# Crystals that contain tellurium and their density, mean nearest-neighbour distance and minimum direct gap

The table below lists the density, mean nearest-neighbour distance and minimum direct gap of 7 crystals that contain tellurium, as calculated with LDA in SIESTA 5.4.2. The calculations say nothing about whether all of these crystals can be prepared, and some of them have so far existed only on paper.

| crystal | structure | density (g/cm³) | mean nearest-neighbour distance (Å) | minimum direct gap (eV) |
|---|---|---|---|---|
| SnPbTe2 | R-3m | 7.6 | 3.16 | 0.3 |
| Na2Te | antifluorite | 3.2 | 3.09 | 2.2 |
| Cd4Pb2Te3Se3 | P3m1 | 6.2 | 2.71 | 0.5 |
| ZnCd3Te3Se | R3m | 5.9 | 2.66 | 0.4 |
| Mo2Te3Se | Imm2 | 7.7 | 2.66 | 0.9 |
| WTeSe | P-6m2 | 9.9 | 2.63 | 0.7 |
| ZnInPTe | R3m | 5.3 | 2.45 | 0.5 |

The values of the mean nearest-neighbour distance and the density vary independently of each other in this table, as far as can be seen. The density is highest for WTeSe, with 9.9 g/cm³, and lowest for Na2Te, with 3.2 g/cm³. A mean density of 7.4 g/cm³ is found for the 4 entries that contain selenium, against 5.4 g/cm³ for the rest of the table.